Results for films with (100) faces: ionisation energy, band gap and surface energy

This table covers 10 films with (100) faces. For each of them it gives the ionisation energy, band gap and surface energy. The values come from PBE calculations run in VASP.

| crystal | crystal structure | film | ionisation energy (eV) | band gap (eV) | surface energy (J/m²) |
|---|---|---|---|---|---|
| HfO2(100) | Pca2_1 | 5.3 Å | 7.24 | 4.1 | 1.14 |
| TiSiO4(100) | Cmmm | 6.3 Å | 7.76 | 3.1 | 0.35 |
| CsGaS2(100) | C2/c | 10.7 Å | 4.98 | 2.5 | 0.18 |
| LiAg3Cl4(100) | C2/m | 6.4 Å | 5.89 | 2.1 | 0.22 |
| AlGaS3(100) | C2/m | 15.1 Å | 6.23 | 1.6 | 0.16 |
| Ga2AsP(100) | C2/m | 6.6 Å | 5.40 | 1.5 | 0.61 |
| NbCuO3(100) | C2/m | 7.6 Å | 5.74 | 1.5 | 0.34 |
| YSc2InN4(100) | I-4m2 | 11.7 Å | 3.72 | 0.9 | 0.91 |
| AlFeF5(100) | Immm | 3.6 Å | 5.55 | 0.6 | 0.39 |
| Ga3In2As5(100) | Imm2 | 6.3 Å | 4.96 | 0.4 | 0.53 |

Where the ionisation energy is higher, the band gap is mostly larger too. An exception appears with NbCuO3(100) and CsGaS2(100). With 5.74 eV, NbCuO3(100) has the higher ionisation energy, while CsGaS2(100) has 4.98 eV. The band gap of NbCuO3(100), 1.5 eV, is smaller than the 2.5 eV of CsGaS2(100). CsGaS2(100) and Ga3In2As5(100) have nearly the same ionisation energy, 4.98 eV and 4.96 eV. Their band gaps differ clearly, 2.5 eV against 0.4 eV.